## How crystals of space group P3m1 that contain iridium differ in mean nearest-neighbour distance and formation energy

Here are 13 crystals of space group P3m1 that contain iridium, with their mean nearest-neighbour distance and formation energy as calculated with PBEsol using Quantum ESPRESSO.

| crystal | mean nearest-neighbour distance (Å) | formation energy (eV/atom) |
|---|---|---|
| Ir3Mo7 | 2.727 | 0.04 |
| Ir3Ru7 | 2.630 | -0.03 |
| CuAgIrRu | 2.627 | 0.18 |
| AlCoIr2 | 2.516 | -0.15 |
| Al3NiRhIr | 2.528 | -0.85 |
| Al3NiIrRu | 2.521 | -0.76 |
| Pt3Ir5Si4 | 2.425 | -0.48 |
| Pt2RhIr | 2.682 | 0.03 |
| Al2RhIr | 2.497 | -0.32 |
| CoNiIrSi6 | 2.315 | -0.52 |
| AlRhIr | 2.541 | -0.46 |
| Al3CuIr | 2.475 | -0.58 |
| CuPtIrRu | 2.617 | 0.07 |

As a rule, mean nearest-neighbour distance and formation energy rise together in this table. Not every pair fits. With a mean nearest-neighbour distance of 2.528 Å, Al3NiRhIr is ahead of Pt3Ir5Si4 at 2.425 Å, but its formation energy of -0.85 eV/atom is lower than the -0.48 eV/atom of Pt3Ir5Si4.